**Calculated density and volume per atom for crystals that contain vanadium**

This table holds the calculated density and volume per atom of 7 crystals that contain vanadium. The calculations were done in UPET at the PET-OMAD-S level. Unlike the other columns, the mean atomic mass is simply worked out from the formula.

```
crystal	structure	mean atomic mass (u)	density (g/cm³)	volume per atom (Å³)
V2CdO6	C2/m	34.48	4.0	14.2
NbVC2	R3m	41.97	5.6	12.5
V2SeS	Pmmn	53.23	6.3	14.0
ZrVN2	R-3m	42.55	7.0	10.1
VInPb2O6	P4/mmm	67.62	8.7	12.9
VWGe2	Pmm2	95.01	10.7	14.8
Hf2VC3	C2/m	73.99	11.1	11.1
```

Looking at the density column, the values range from 4.0 g/cm³ for V2CdO6 up to 11.1 g/cm³ for Hf2VC3. Crystals with a higher density mostly have a higher mean atomic mass as well.

This does not hold for ZrVN2 and V2SeS. The density of ZrVN2 is higher (7.0 g/cm³ against 6.3 g/cm³), but its mean atomic mass of 42.55 u is lower than the 53.23 u of V2SeS. More room per atom makes V2SeS the less dense of the two. Its volume per atom is 14.0 Å³, while that of ZrVN2 is 10.1 Å³, and this more than offsets the heavier atoms of V2SeS.